We calculate the surface energy and density of states near the Fermi level of 8 films with (10-10) faces with PBEsol, using FLEUR, and collect the results in the table below.

\begin{tabular}{lrrrr}
\hline
crystal & crystal structure & film & surface energy (J/m²) & DOS within 0.2 eV of the Fermi level (states/eV per atom) \\
\hline
HfSi(10-10) & NiAs type & 15.9 Å & 1.512 & 0.27 \\
Nb2C(10-10) & CdI2 type & 13.5 Å & 3.355 & 0.66 \\
NbN(10-10) & NiAs type & 10.2 Å & 2.584 & 0.50 \\
ZrTi(10-10) & P-3m1 & 7.9 Å & 1.878 & 1.48 \\
Tc(10-10) & hcp & 7.1 Å & 2.962 & 1.08 \\
In3Ni2(10-10) & P-3m1 & 11.3 Å & 1.464 & 0.50 \\
Sc(10-10) & hcp & 5.7 Å & 1.248 & 1.57 \\
PdBi(10-10) & NiAs type & 14.7 Å & 0.807 & 0.61 \\
\hline
\end{tabular}

If you sort by surface energy, the densities of states near the Fermi level come out with no clear pattern.